# Crystals of four elements: formation energy, mean nearest-neighbour distance, density of states near the Fermi level and density

Here, 16 crystals of four elements are listed with their formation energy, mean nearest-neighbour distance, density of states near the Fermi level and density. Each value was computed with WC in SIESTA.

| crystal | structure | formation energy (eV/atom) | mean nearest-neighbour distance (Å) | DOS within 0.2 eV of the Fermi level (states/eV per atom) | density (g/cm³) |
|---|---|---|---|---|---|
| LiAgSnSb2 | P-4m2 | −0.10 | 2.81 | 0.168 | 5.7 |
| InAuPdSb | P3m1 | −0.27 | 2.76 | 0.355 | 10.4 |
| Ge4TeSe2S | Pmm2 | −0.23 | 2.69 | 0.009 | 5.4 |
| NiCuAgSn | F-43m | 0.09 | 2.69 | 0.400 | 9.7 |
| InNiAuSn | P3m1 | −0.12 | 2.62 | 0.518 | 10.5 |
| AlGa3Bi3P | Cm | −0.01 | 2.57 | 0.081 | 6.4 |
| HfTiMoSi6 | P2 | −0.59 | 2.56 | 0.266 | 6.3 |
| Mn2Co2Ni3Pd | Pmm2 | −0.02 | 2.46 | 1.230 | 9.3 |
| Al3FeNi3Cu | P4mm | −0.42 | 2.45 | 0.513 | 6.8 |
| La2NiSiS6 | P4/mmm | −1.27 | 2.45 | 0.348 | 4.9 |
| TiCoNi2Si4 | Pm | −0.45 | 2.35 | 0.573 | 5.5 |
| AlGa2As2N | P3m1 | −0.32 | 2.21 | 0.074 | 4.9 |
| HfTiWN3 | P3m1 | −1.49 | 2.16 | 0.461 | 12.1 |
| Sr2HfRuO6 | I4/m | −2.89 | 2.11 | 0.269 | 7.2 |
| Ba2LiRuO6 | Fm-3m | −2.10 | 2.11 | 0.542 | 6.2 |
| Sr2TaFeO6 | P4/mmm | −2.90 | 2.10 | 0.256 | 6.8 |

Of all crystals in the table, NiCuAgSn has the highest formation energy, at 0.09 eV/atom. Sr2TaFeO6 has the lowest formation energy, at −2.90 eV/atom. In most cases, a larger mean nearest-neighbour distance goes with a higher formation energy.

The trend does not hold for InAuPdSb and AlGa3Bi3P. InAuPdSb has a mean nearest-neighbour distance of 2.76 Å, while AlGa3Bi3P has 2.57 Å. However, InAuPdSb has a formation energy of −0.27 eV/atom, which is lower than the −0.01 eV/atom of AlGa3Bi3P. The tendency also fails for Ge4TeSe2S and Mn2Co2Ni3Pd. Ge4TeSe2S has a mean nearest-neighbour distance of 2.69 Å, while Mn2Co2Ni3Pd has 2.46 Å. So Ge4TeSe2S has the larger mean nearest-neighbour distance. Its formation energy is lower, though, with −0.23 eV/atom against −0.02 eV/atom for Mn2Co2Ni3Pd. Of the crystals in the table, 3 contain oxygen. Their mean formation energy is −2.63 eV/atom. The mean formation energy of all others is −0.40 eV/atom.